I calculated the density of states near the Fermi level and work function for 11 films with (11-20) faces with HSE06, using VASP, and put the results in the table below. The crystal structures were relaxed beforehand with a different method, r2SCAN.

| crystal | crystal structure | film | DOS within 0.2 eV of the Fermi level (states/eV per atom) | work function (eV) |
|---|---|---|---|---|
| BaSi2(11-20) | CdI2 type | 10.1 Å | 0.2 | 3.0 |
| TaNbC(11-20) | P3m1 | 6.2 Å | 0.5 | 3.3 |
| CaSi2(11-20) | R-3m | 7.7 Å | 0.2 | 3.5 |
| TiTaCN(11-20) | R3m | 6.1 Å | 0.3 | 3.8 |
| ScAuSi(11-20) | P-6m2 | 8.4 Å | 0.4 | 4.2 |
| In3Pd2(11-20) | P-3m1 | 9.1 Å | 0.3 | 4.4 |
| HfBe2(11-20) | P6/mmm | 5.7 Å | 0.5 | 4.4 |
| In2TeSe(11-20) | R-3m | 6.4 Å | 0.3 | 4.6 |
| InAgSe2(11-20) | R-3m | 5.9 Å | 0.1 | 4.9 |
| AlB2(11-20) | P6/mmm | 9.0 Å | 0.2 | 4.9 |
| ZnCuTe2(11-20) | P3m1 | 4.1 Å | 0.3 | 5.7 |

As far as this table goes, the work function doesn't follow the density of states near the Fermi level in any consistent way. Averaged over the 3 crystals that contain silicon, the work function is 3.6 eV, compared with 4.5 eV for the others.